The table lists the band gap, electron affinity and ionisation energy of 17 films that contain tellurium, calculated with PBEsol in VASP. All calculations use structures previously relaxed with PBE.

```
crystal	crystal structure	film	band gap (eV)	electron affinity (eV)	ionisation energy (eV)
Mg4Te3Se(11-20)	P3m1	11.3 Å	2.408	3.46	5.872
MgCdTe2(11-20)	P3m1	7.0 Å	2.071	3.60	5.673
Zn3TeSeS(11-20)	P3m1	6.1 Å	1.886	3.76	5.649
Cd3Te2S(100)	I-4m2	4.5 Å	1.589	3.81	5.399
GaInTeSe(100)	C2	12.7 Å	0.759	4.36	5.117
Ge3TeSeS(010)	Cm	4.0 Å	0.904	4.15	5.059
P2Te3(010)	Pnma	3.8 Å	1.182	3.85	5.032
Ge2TeS(010)	Cm	8.1 Å	0.904	4.07	4.977
PdTe2(001)	Pa-3	6.8 Å	0.172	4.77	4.938
Ga2SiTe(11-20)	P3m1	8.3 Å	0.866	4.06	4.923
Ge2SnTeSe2(11-20)	P3m1	8.3 Å	0.762	4.13	4.896
CdSnTeSe(11-20)	R3m	8.7 Å	0.704	4.08	4.781
GeSn2Te2Se(11-20)	P3m1	8.7 Å	0.682	4.09	4.773
PtTeSe(11-20)	P3m1	3.9 Å	0.509	4.22	4.732
Sn3Te2(010)	P2_1/m	6.0 Å	0.179	4.16	4.336
Bi2TeO2(101)	I4/mmm	7.7 Å	0.889	3.34	4.234
RbCuTe(100)	P4/nmm	7.1 Å	0.913	2.15	3.067
```

The band gap is largest for Mg4Te3Se(11-20) and smallest for PdTe2(001), at 2.408 eV and 0.172 eV respectively. A larger electron affinity mostly goes with a smaller band gap in these crystals. An exception is Cd3Te2S(100): its electron affinity is larger than that of Bi2TeO2(101) (3.81 eV against 3.34 eV), yet its band gap is larger (1.589 eV against 0.889 eV).